This table gives calculated densities of states near the Fermi level for 10 crystals of space group P3m1. The method is r2SCAN, and the calculations were done in GPAW. The structures come from an earlier relaxation with r2SCAN+rVV10. The mean atomic mass is taken from the formula of each crystal. It is not a result of the calculations.

| crystal | DOS within 0.2 eV of the Fermi level (states/eV per atom) | mean atomic mass (u) |
|---|---|---|
| GaBPN | 0.1 | 31 |
| TaReSe2S2 | 0.7 | 98 |
| GeC | 0.2 | 42 |
| GaBSbN | 0.3 | 54 |
| TaSi2C3 | 0.4 | 46 |
| MoSnTeSe3 | 0.3 | 97 |
| NbReSe2S2 | 0.7 | 84 |
| ZrMoTeSe3 | 0.3 | 92 |
| ReMoSe2S2 | 0.6 | 84 |
| GaBAsN | 0.2 | 42 |

Down the group, the density of states near the Fermi level rises at each step: GaBPN 0.1 states/eV per atom, GaBAsN 0.2 states/eV per atom, GaBSbN 0.3 states/eV per atom. The mean atomic mass mostly follows the density of states near the Fermi level. A higher density of states near the Fermi level usually comes with a higher mean atomic mass. Not every crystal fits. NbReSe2S2 has the higher density of states near the Fermi level (0.7 states/eV per atom, against 0.3 states/eV per atom for MoSnTeSe3) but the lower mean atomic mass (84 u, against 97 u). The tendency also fails for TaSi2C3 and ZrMoTeSe3. With 0.4 states/eV per atom against 0.3 states/eV per atom, TaSi2C3 has the higher density of states near the Fermi level, but its mean atomic mass is lower: 46 u compared with 92 u for ZrMoTeSe3.